The table covers 13 films with (110) faces. Their band gap and electron affinity were not measured but calculated, using PBE as implemented in GPAW.

| crystal | crystal structure | film | band gap (eV) | electron affinity (eV) |
|---|---|---|---|---|
| In2AsN(110) | – | 9 Å, N at the surface | 0.2 | 4.661 |
| CdS(110) | zinc blende | 18.7 Å | 1.3 | 4.657 |
| SnTe(110) | rock salt | 9.0 Å | 0.6 | 3.954 |
| GaAs(110) | – | 8 Å, As at the surface | 1.0 | 3.894 |
| ZnTe(110) | zinc blende | 17.5 Å | 1.5 | 3.718 |
| CsKTe3(110) | Cmc2_1 | 13.9 Å | 0.7 | 3.639 |
| SiC(110) | zinc blende | 15.4 Å, H-capped | 1.7 | 3.263 |
| Si(110) | diamond | 3.9 Å, H-capped | 2.1 | 2.995 |
| Na2Te(110) | antifluorite | 15.5 Å | 2.0 | 2.639 |
| BaSe(110) | rock salt | 18.9 Å | 1.6 | 2.263 |
| NaCl(110) | rock salt | 8.0 Å | 4.3 | 2.038 |
| Rb2KCrF6(110) | Fm-3m | 12.7 Å | 2.0 | 1.965 |
| C(110) | diamond | 5.0 Å, H-capped | 2.4 | 1.151 |

The largest band gap in the table belonged to NaCl(110) (4.3 eV), the smallest to In2AsN(110) (0.2 eV). In most pairs of crystals, the one with the larger electron affinity had the smaller band gap. Not every pair followed it. CdS(110) had a larger electron affinity than CsKTe3(110) (4.657 eV against 3.639 eV), but a band gap of 1.3 eV, which was larger than the 0.7 eV of CsKTe3(110).